# Computed values of minimum direct gaps: crystals that contain arsenic

Calculations with HSE06@PBE in GPAW gave the minimum direct gaps shown here for 11 crystals that contain arsenic. The crystal structures were relaxed beforehand with PBEsol. The mean atomic mass follows directly from the formula of each crystal and is not a result of the calculations. Some of these crystals exist only on paper, and calculations of this kind do not show which of them can be made.

```
crystal	structure	mean atomic mass (u)	minimum direct gap (eV)
Ba2CdAs2	Cmc2_1	107	1.06
GaIn2As2P	P-4m2	80	0.77
Al2Ga2SbAs3	Fmm2	67	1.38
Al2Ga3As5	Imm2	64	1.76
K4CdAs2	R-3m	60	1.34
Al2Ga2SbAsP2	Cm	57	1.24
Al3Ga2As3P2	Cm	51	2.54
Al2Ga3AsP4	Cm	46	2.58
Al2Ga2AsN3	Fmm2	39	1.63
Al4AsP3	I-42m	34	2.22
LiBeAs	P4/nmm	30	1.96
```

Crystals with a larger minimum direct gap tend to have a lower mean atomic mass. An exception is Al2Ga3AsP4: its minimum direct gap is larger than that of LiBeAs (2.58 eV against 1.96 eV), but its mean atomic mass is higher (46 u against 30 u). Mean minimum direct gap: 1.91 eV for the 7 crystals that contain aluminium, 1.28 eV for the rest.